The table lists the mean nearest-neighbour distance and shear modulus of 16 crystals of three elements. All values were calculated with MACE-MPA-0 in MACE.

| crystal | mean nearest-neighbour distance (Å) | shear modulus (GPa) |
|---|---|---|
| AlB2N3 (I-4m2) | 1.66 | 176.4 |
| Fe3CoB4 (Pmn2_1) | 1.96 | 159.0 |
| Ir3WO8 (Immm) | 2.00 | 80.4 |
| AlIn3O6 (R-3) | 2.05 | 67.9 |
| Ru2MoSi6 (I4/mmm) | 2.50 | 84.8 |
| Nb3Co5Ni3 (Cm) | 2.55 | 98.0 |
| Cu3AuSn4 (P2/m) | 2.66 | 21.8 |
| AlGa4Sb5 (I-4) | 2.68 | 25.6 |
| Ge4TeSe3 (R3m) | 2.69 | 14.8 |
| Al3InSb4 (Pmm2) | 2.70 | 22.5 |
| HoIr2Sn2 (I4/mmm) | 2.76 | 35.0 |
| Nb2WMo2 (I4/mmm) | 2.77 | 86.2 |
| In2CuSn2 (C2/c) | 2.77 | 10.6 |
| TiTaAl2 (C2/m) | 2.80 | 66.9 |
| Li2AgBi (Cmcm) | 2.85 | 14.7 |
| Pb7Se5S2 (R-3m) | 3.07 | 22.3 |

AlB2N3 has the highest shear modulus in the table, 176.4 GPa. The lowest shear modulus belongs to In2CuSn2, with 10.6 GPa. Crystals with a larger mean nearest-neighbour distance mostly have a lower shear modulus. The trend has exceptions. One is Nb2WMo2. Its mean nearest-neighbour distance is 2.77 Å, above the 2.66 Å of Cu3AuSn4. But its shear modulus, 86.2 GPa, is higher than the 21.8 GPa of Cu3AuSn4. Take the 3 crystals that contain tin. Their shear modulus is 22.5 GPa on average. The remaining crystals average 70.7 GPa.